# Crystals that contain nickel compared by longitudinal speed of sound, transverse speed of sound and minimum optical phonon frequency

The table below gives the longitudinal speed of sound, transverse speed of sound and minimum optical phonon frequency of 11 crystals that contain nickel, calculated with PET-OMat-S in UPET 0.3.1.

<table>
<tr><th>crystal</th><th>longitudinal speed of sound (km/s)</th><th>transverse speed of sound (km/s)</th><th>min. optical phonon at Γ (cm⁻¹)</th></tr>
<tr><td>CoNi7Si4 (P-3m1)</td><td>6.3</td><td>2.92</td><td>78.9</td></tr>
<tr><td>HfNiSi2 (Pmma)</td><td>5.2</td><td>2.86</td><td>90.1</td></tr>
<tr><td>NiRuGe2 (Pmn2_1)</td><td>5.3</td><td>2.80</td><td>95.8</td></tr>
<tr><td>Mn2Ni4PdPt (Pmm2)</td><td>5.0</td><td>2.76</td><td>109.0</td></tr>
<tr><td>NiPd (P3m1)</td><td>5.1</td><td>2.53</td><td>56.1</td></tr>
<tr><td>Ni2AgIr3 (P3m1)</td><td>4.6</td><td>2.33</td><td>39.1</td></tr>
<tr><td>NiCuSn (I4/mmm)</td><td>4.5</td><td>2.33</td><td>94.3</td></tr>
<tr><td>AlNiPt (I4mm)</td><td>4.8</td><td>2.31</td><td>126.1</td></tr>
<tr><td>Al2NiCu4Ag (R3m)</td><td>4.8</td><td>2.05</td><td>67.7</td></tr>
<tr><td>Ni3Au2Sn2 (Cm)</td><td>3.6</td><td>1.54</td><td>68.0</td></tr>
<tr><td>AlNi4Ge3 (Im-3m)</td><td>4.5</td><td>1.54</td><td>11.5</td></tr>
</table>

The highest longitudinal speed of sound in the table belongs to CoNi7Si4, at 6.3 km/s, and the lowest to Ni3Au2Sn2, at 3.6 km/s. A higher transverse speed of sound usually goes with a higher longitudinal speed of sound in this table. This is a tendency, and it has exceptions. The tendency does not hold everywhere. Take NiCuSn and Al2NiCu4Ag: NiCuSn has the higher transverse speed of sound, 2.33 km/s against 2.05 km/s, but its longitudinal speed of sound of 4.5 km/s is lower than the 4.8 km/s of Al2NiCu4Ag.